# Formation energy, density and mean nearest-neighbour distance of crystals of space group P-3m1

The formation energy, density and mean nearest-neighbour distance in the following table were computed in GPAW with PBEsol, for 20 crystals of space group P-3m1. The mean atomic mass column does not come from the calculations but from the chemical formula.

| crystal | formation energy (eV/atom) | mean atomic mass (u) | density (g/cm³) | mean nearest-neighbour distance (Å) |
|---|---|---|---|---|
| CaBe2P2 | -0.76 | 24.01 | 2.534 | 2.355 |
| ScAl2GaO6 | -2.88 | 26.46 | 4.376 | 1.908 |
| Ti4Al2CN | -1.01 | 33.93 | 4.240 | 2.266 |
| Be2AlNi3 | -0.49 | 36.85 | 6.203 | 2.283 |
| Al3Ni2 | -0.62 | 39.67 | 4.864 | 2.423 |
| Zr2NbO6 | -3.13 | 41.26 | 6.513 | 2.155 |
| Co2RuSi6 | -0.48 | 43.05 | 5.370 | 2.294 |
| Al6Cu2Ru | -0.21 | 43.34 | 4.472 | 2.486 |
| ZrNb2N3 | -1.46 | 53.18 | 8.153 | 2.204 |
| Cs2GaCuCl6 | -1.42 | 61.18 | 3.833 | 2.633 |
| HfTiN2 | -1.56 | 63.59 | 9.767 | 2.193 |
| In2CuCl3 | -0.58 | 66.59 | 4.917 | 2.761 |
| Rb4PtSnBr12 | -1.24 | 89.69 | 4.336 | 2.766 |
| CuAu2Cl3 | 0.00 | 93.97 | 8.590 | 2.592 |
| Ta3Nb3As4C2 | -0.33 | 95.44 | 10.504 | 2.453 |
| Cs2HfVBr6 | -1.42 | 97.47 | 5.372 | 2.843 |
| SrCd2Sb2 | -0.50 | 111.19 | 6.265 | 2.952 |
| CuAuSb2 | -0.04 | 126.01 | 9.966 | 2.693 |
| Sr2CaHg3 | -0.57 | 136.18 | 7.817 | 3.302 |
| Ni2Pt3 | 0.19 | 140.53 | 16.353 | 2.465 |

Crystals with a larger mean nearest-neighbour distance mostly have a higher mean atomic mass as well. Compare Al3Ni2 and HfTiN2: the mean nearest-neighbour distance is larger for Al3Ni2 (2.423 Å, against 2.193 Å), but the mean atomic mass is lower (39.67 u, against 63.59 u). The smallest mean nearest-neighbour distance belongs to ScAl2GaO6, at 1.908 Å. The largest belongs to Sr2CaHg3, at 3.302 Å.